**Degree of spin polarisation near the Fermi level, density and volume per atom for crystals that contain cobalt**

For 17 crystals that contain cobalt I ran PBEsol calculations in CP2K 2026.2. The table shows the resulting degree of spin polarisation near the Fermi level, density and volume per atom. The mean atomic mass in the table is taken from the formula and is not a calculation result.

\begin{tabular}{lrrrr}
\hline
crystal & degree of spin polarisation (\%) & density (g/cm³) & volume per atom (Å³) & mean atomic mass (u) \\
\hline
FeCoB2 (Amm2) & 30.16 & 7.36 & 7.693 & 34 \\
MnCo2NiB4 (Pm) & 37.75 & 7.41 & 7.697 & 34 \\
CoSi (CsCl type) & 59.07 & 6.88 & 10.496 & 44 \\
CoCu (CsCl type) & 60.48 & 9.22 & 11.028 & 61 \\
Co3RuSi4 (R3) & 44.38 & 7.17 & 11.296 & 49 \\
NbCo2Ni (P4/mmm) & 56.88 & 9.55 & 11.712 & 67 \\
AlCoNiRu (F-43m) & 11.72 & 8.56 & 11.918 & 61 \\
CoNiSi (half-Heusler) & 66.36 & 6.44 & 12.521 & 49 \\
CoPd (R-3m) & 73.11 & 10.64 & 12.900 & 83 \\
CoRu3Si2Ge2 (Pm) & 13.93 & 8.55 & 13.682 & 70 \\
CoMoSi (half-Heusler) & 31.43 & 7.27 & 13.934 & 61 \\
TaCo (CsCl type) & 21.59 & 14.13 & 14.096 & 120 \\
Co2AuSn (P4/mmm) & 54.11 & 12.49 & 14.404 & 108 \\
CoAs (wurtzite) & 32.84 & 7.69 & 14.447 & 67 \\
ZrTiCoSi2 (I-4m2) & 38.47 & 5.61 & 15.048 & 51 \\
CoSn (CsCl type) & 48.88 & 9.29 & 15.883 & 89 \\
MnCoSb (half-Heusler) & 85.75 & 8.07 & 16.160 & 79 \\
\hline
\end{tabular}

The degree of spin polarisation near the Fermi level ranges from 11.72 % for AlCoNiRu up to 85.75 % for MnCoSb. For these entries the volume per atom and the degree of spin polarisation near the Fermi level look unrelated, at least without a clear trend one way or the other. The mean degree of spin polarisation near the Fermi level is 23.34 % among the 3 crystals that contain ruthenium, against 49.78 % among those that don't.